The table below lists the maximum atomic spin moment and maximum gap near the Fermi level of 18 point defects in crystals that contain oxygen, calculated with PBEsol in GPAW. Prior to these calculations, all structures were relaxed with PBE.

```
crystal     crystal structure                            defect  max. spin moment of an atom (μB)  max. gap near the Fermi level (eV)
SiGeO4                    I-4        Ga-doped, cell of 30 atoms                              0.11                                 4.4
CaPtB2O6                  R-3                            25% Si                              0.51                                 1.9
TiO2                     C2/m                           12.5% N                              0.27                                 1.2
LiTaO3                    R3c                            25% Hf                              0.13                                 3.7
Cs2SrV4O12             P4/mmm                           8.33% F                              0.37                                 2.1
LaHO                   P4/nmm                           12.5% N                              0.20                                 1.9
HfGeO4                 I4_1/a        Nb-doped, cell of 24 atoms                              0.72                                 2.8
KBe2BO3F2                 R32       B vacancy, cell of 35 atoms                              0.51                                 4.7
Ta3NbO10                   Cm                             10% N                              0.22                                 0.7
Al3GaO6                    R3        Ge-doped, cell of 40 atoms                              0.25                                 3.0
Si2GeO6                    C2        Bi-doped, cell of 36 atoms                              0.14                                 3.1
TaNbO5                     Pm  H interstitial, cell of 29 atoms                              0.25                                 1.4
AlGa3O6                    R3                           16.7% N                              0.28                                 1.4
ZrHfO4                  P-4m2      Hf vacancy, cell of 23 atoms                              0.41                                 3.1
SiO2                       P1        As-doped, cell of 24 atoms                              0.33                                 2.9
Na2CaOF2               P4/mmm      Ca vacancy, cell of 23 atoms                              0.32                                 2.7
GaInO3               P6_3/mmc         N-doped, cell of 30 atoms                              0.30                                 1.0
Si3SnO8                  P2/m                           6.25% N                              0.28                                 1.8
```

No consistent tendency in the maximum gap near the Fermi level can be read from the maximum atomic spin moment for this set of crystals. Taking separately the 3 crystals that contain tantalum, one finds a mean maximum atomic spin moment of 0.20 μB for them and of 0.33 μB for the rest. Nb-doped HfGeO4 shows the largest maximum atomic spin moment in the set, 0.72 μB, while the smallest maximum atomic spin moment, 0.11 μB, is found for Ga-doped SiGeO4.